## Computed minimum optical phonon frequency and shear modulus in crystals of two elements

The table lists 18 crystals of two elements with their minimum optical phonon frequency and shear modulus, all calculated with PBEsol in VASP.

| crystal | min. optical phonon at Γ (cm⁻¹) | shear modulus (GPa) |
|---|---|---|
| WMo (P4/nmm) | 137.41 | 140 |
| OsSi (P2_13) | 118.96 | 84 |
| IrSi (P2_13) | 117.41 | 94 |
| LaHg3 (Cu3Au type) | 43.28 | 17 |
| NiB (Cmcm) | 206.23 | 117 |
| BaSn2 (P-3m1) | 89.65 | 19 |
| HfAg (P4/nmm) | 120.81 | 59 |
| PbBr2 (fluorite) | 56.62 | 10 |
| Ge3Pb (P-4m2) | 47.04 | 28 |
| Si5Ge (I-4m2) | 108.32 | 60 |
| VPd (P4/mmm) | 169.91 | 107 |
| RhRu3 (Cu3Au type) | 128.84 | 220 |
| MnTe (NiAs type) | 120.02 | 27 |
| CoNi (P4/mmm) | 202.66 | 120 |
| Hf2Ga (I4/mcm) | 79.25 | 68 |
| Sn3N4 (I-43d) | 72.35 | 39 |
| MoP (NiAs type) | 178.51 | 156 |
| Mg3Pd (Cu3Au type) | 121.42 | 31 |

The shear modulus and the minimum optical phonon frequency tend to go together. A higher shear modulus usually comes with a higher minimum optical phonon frequency. Hf2Ga and MnTe go the other way. Although the shear modulus of Hf2Ga is higher (68 GPa versus 27 GPa), its minimum optical phonon frequency of 79.25 cm⁻¹ is lower than the 120.02 cm⁻¹ found for MnTe.

A further case is IrSi compared with Mg3Pd. Although IrSi has the higher shear modulus of the two, at 94 GPa against 31 GPa, it shows the lower minimum optical phonon frequency, 117.41 cm⁻¹ against 121.42 cm⁻¹. The minimum optical phonon frequency is highest for NiB (206.23 cm⁻¹) and lowest for LaHg3 (43.28 cm⁻¹).